Electron affinity and minimum direct gap of films that contain oxygen

For 11 films that contain oxygen, the table gives the electron affinity and minimum direct gap as calculated in VASP at the rSCAN level. All structures had been relaxed beforehand with r2SCAN.

```
crystal      crystal structure    film  electron affinity (eV)  minimum direct gap (eV)
Y2O3(010)                 Pccn  18.2 Å                     1.6                      2.4
HfSiO4(010)               Cmmm  16.4 Å                     5.4                      2.0
HfTiO4(010)           P2_12_12   5.1 Å                     3.8                      3.3
MgO(001)             rock salt  10.5 Å                     1.3                      4.3
LiScO2(001)           P4_12_12   6.6 Å                     1.4                      3.8
Ga2O3(0001)               R-3c   4.5 Å                     3.5                      2.9
ZrSO(100)               P4/nmm   7.2 Å                     4.0                      2.2
BSbO4(100)                 I-4   4.8 Å                     2.7                      3.9
CdO(110)           zinc blende   9.0 Å                     5.1                      0.7
Nb2O5(010)                Pmmn  19.3 Å                     4.6                      2.2
GeO2(001)             P4_12_12  10.8 Å                     5.7                      2.7
```

The minimum direct gap is largest for MgO(001), at 4.3 eV, and smallest for CdO(110), at 0.7 eV. There is a tendency for the electron affinity to be smaller when the minimum direct gap is larger. The tendency does not hold for HfTiO4(010) and Y2O3(010). Although HfTiO4(010) has a larger minimum direct gap (3.3 eV against 2.4 eV), its electron affinity of 3.8 eV is larger than the 1.6 eV of Y2O3(010). The same happens with GeO2(001) and ZrSO(100): GeO2(001) has the larger minimum direct gap, 2.7 eV versus 2.2 eV, while its electron affinity, 5.7 eV, is larger than that of ZrSO(100), 4.0 eV.